### Overview of Fermi velocity and mean nearest-neighbour distance for crystals of the NiAs type

For 11 crystals of the NiAs type, the table lists Fermi velocity and mean nearest-neighbour distance. These are calculated values, obtained with revTPSS in VASP.

| crystal | mean Fermi velocity (×10⁵ m/s) | mean nearest-neighbour distance (Å) |
|---|---|---|
| PtBi | 9.1 | 2.805 |
| GaAs | 8.7 | 2.662 |
| PdSb | 7.7 | 2.737 |
| AlAs | 6.5 | 2.622 |
| MnBi | 5.9 | 2.834 |
| NiAs | 5.7 | 2.415 |
| CrSb | 4.9 | 2.704 |
| HfN | 4.9 | 2.259 |
| FeS | 2.8 | 2.291 |
| CoS | 2.8 | 2.299 |
| CrS | 2.8 | 2.414 |

The mean nearest-neighbour distance ranges from 2.259 Å for HfN up to 2.834 Å for MnBi. There is a general tendency for the mean nearest-neighbour distance to be larger where the Fermi velocity is higher.

There are exceptions, such as GaAs compared with MnBi. The Fermi velocity is higher for GaAs, at 8.7 ×10⁵ m/s rather than 5.9 ×10⁵ m/s, and yet the mean nearest-neighbour distance is smaller, at 2.662 Å rather than 2.834 Å. Likewise, HfN has a Fermi velocity of 4.9 ×10⁵ m/s and CrS one of 2.8 ×10⁵ m/s, so the Fermi velocity of HfN is higher. Even so, the mean nearest-neighbour distance of HfN (2.259 Å) is smaller than that of CrS (2.414 Å).